Electron affinity, ionisation energy and band gap for a set of films with (11-20) faces

The table below lists the electron affinity, ionisation energy and band gap of 12 films with (11-20) faces, calculated with r2SCAN in VASP. The crystal structures had been relaxed with PBEsol before these calculations.

```
crystal	crystal structure	film	electron affinity (eV)	ionisation energy (eV)	band gap (eV)
BaLiBi(11-20)	P-6m2	12.1 Å	2.666	2.989	0.3
B2PN(11-20)	R3m	7.2 Å	4.709	5.150	0.4
AlBAsN(11-20)	R3m	9.8 Å	3.825	4.840	1.0
Ga2InP3(11-20)	P3m1	7.9 Å	4.018	5.549	1.5
Pb2SeS(11-20)	P3m1	7.6 Å	2.961	4.725	1.8
Ge2Sn(11-20)	P-3m1	4.2 Å, H-capped	3.148	5.074	1.9
GeSn(11-20)	wurtzite	6.5 Å, H-capped	3.112	5.114	2.0
AlBN2(11-20)	P3m1	4.3 Å	2.765	5.106	2.3
AlH3(11-20)	R-3c	8.8 Å	4.094	6.873	2.8
Mg3Te2S(11-20)	P3m1	6.5 Å	3.089	5.886	2.8
Mg3TeSeS(11-20)	P3m1	6.4 Å	2.942	5.858	2.9
MgTe(11-20)	wurtzite	6.8 Å	2.848	6.051	3.2
```

As a general tendency, a higher ionisation energy goes with a larger band gap in this table. One exception: B2PN(11-20) has the higher ionisation energy (5.150 eV against 4.725 eV for Pb2SeS(11-20)), yet its band gap (0.4 eV) is smaller than that of Pb2SeS(11-20) (1.8 eV). The largest band gap in the table belongs to MgTe(11-20) (3.2 eV), the smallest to BaLiBi(11-20) (0.3 eV). For the 3 entries that contain tellurium, the mean band gap comes to 3.0 eV. For the rest it is 1.6 eV. Similar ionisation energy does not guarantee similar band gap: B2PN(11-20) (5.150 eV, 0.4 eV) and AlBN2(11-20) (5.106 eV, 2.3 eV) are a case in point.